### Elastic constant C44, maximum zone-centre phonon frequency without LO shift and elastic constant C12 of crystals that contain tellurium, computed values

All elastic constant C44, maximum zone-centre phonon frequency without LO shift and elastic constant C12 values for the 8 crystals that contain tellurium below were calculated in SevenNet at the SevenNet-l3i5 level.

```
crystal,structure,C44 (GPa),"max. phonon at Γ, no LO shift (cm⁻¹)",C12 (GPa)
Zn2SnTeSe2,P-3m1,22,133.4,42.43
Zn4Te3Se,P3m1,17,193.9,37.80
NiMo6Te8,R-3,15,221.5,37.11
Mg4Hg2TeSe5,P3m1,13,270.6,34.64
Zn5Hg2TeS6,R3m,16,322.2,43.75
Mg6TeS5,P3m1,16,378.8,42.64
Ba2MgTeO6,Fm-3m,88,682.1,70.55
Na6Te2ClO8F,Fm-3m,15,775.7,22.03
```

At one end of the range stands Na6Te2ClO8F, whose maximum zone-centre phonon frequency without LO shift of 775.7 cm⁻¹ is the highest in the table, and at the other end Zn2SnTeSe2, with 133.4 cm⁻¹. Across these entries, the maximum zone-centre phonon frequency without LO shift does not follow the elastic constant C44 in any recognizable way. Averaged over the 3 entries that contain selenium, the maximum zone-centre phonon frequency without LO shift is 199.3 cm⁻¹, compared with 476.1 cm⁻¹ for the rest.